The following table gives calculated values of maximum shift of a host atom, defect formation energy and outward shift of the neighbours for 15 point defects in crystals that contain nitrogen. All calculations used MACE-MPA-0 and were run in MACE 0.3.16.

| crystal | crystal structure | defect | max. shift of a host atom (Å) | defect formation energy (eV) | mean outward shift of neighbours (Å) |
|---|---|---|---|---|---|
| TaNb3N4 | Pmm2 | Ta-on-Nb antisite (site 1 of 3), cell of 32 atoms | 0.022 | −0.038 | 0.0 |
| Zr4Ru2N | Fd-3m | Zr vacancy (6-fold site), cell of 27 atoms | 0.058 | 3.606 | −0.1 |
| HfNbCN | P-6m2 | Hf vacancy, cell of 31 atoms | 0.066 | 4.697 | 0.1 |
| Cr2W2CN | P4mm | Cr-on-W antisite (next to 1 C and 4 N), cell of 24 atoms | 0.071 | −0.613 | −0.1 |
| TaNbN2 | P-6m2 | Ta vacancy, cell of 35 atoms | 0.111 | 2.295 | 0.1 |
| RuWN | P4/nmm | N vacancy, cell of 23 atoms | 0.121 | 0.712 | 0.0 |
| Ge2SiN4 | I-42d | N vacancy, cell of 27 atoms | 0.136 | 2.511 | −0.1 |
| YScInN3 | P3m1 | In vacancy (site 2 of 2), cell of 35 atoms | 0.166 | 1.962 | 0.1 |
| BN | wurtzite | N vacancy, +1.5% biaxial strain in the (0001) plane, cell of 35 atoms | 0.172 | 4.554 | −0.1 |
| HfTiCrN3 | Imm2 | Hf vacancy, cell of 29 atoms | 0.199 | 3.033 | 0.0 |
| B2PN | P3m1 | P-on-N antisite, cell of 36 atoms | 0.241 | 1.079 | 0.2 |
| In3AsPN | P3m1 | P-on-N antisite, cell of 24 atoms | 0.247 | −1.353 | 0.2 |
| Al3AsN2 | Imm2 | As-on-N antisite, cell of 30 atoms | 0.493 | 3.471 | 0.4 |
| AlGaB4N6 | Cm | N vacancy (site 4 of 6), cell of 35 atoms | 0.601 | 4.130 | 0.2 |
| AlN | wurtzite | Al-on-N antisite, cell of 36 atoms | 0.963 | 7.596 | 0.4 |

Of all entries, the Al-on-N antisite in AlN has the largest maximum shift of a host atom (0.963 Å) and the Ta-on-Nb antisite in TaNb3N4 the smallest (0.022 Å). A larger outward shift of the neighbours mostly goes with a larger maximum shift of a host atom in this table. An exception: the Hf vacancy in HfNbCN has a larger outward shift of the neighbours than the N vacancy in BN (0.1 Å and −0.1 Å), but the maximum shift of a host atom of the Hf vacancy in HfNbCN, 0.066 Å, is smaller than that of the N vacancy in BN, 0.172 Å. Of the crystals in the table, 3 contain aluminium. Their mean maximum shift of a host atom is 0.686 Å, against 0.134 Å for the others. The defect energies are for neutral defects, with atoms exchanged with the pure elements.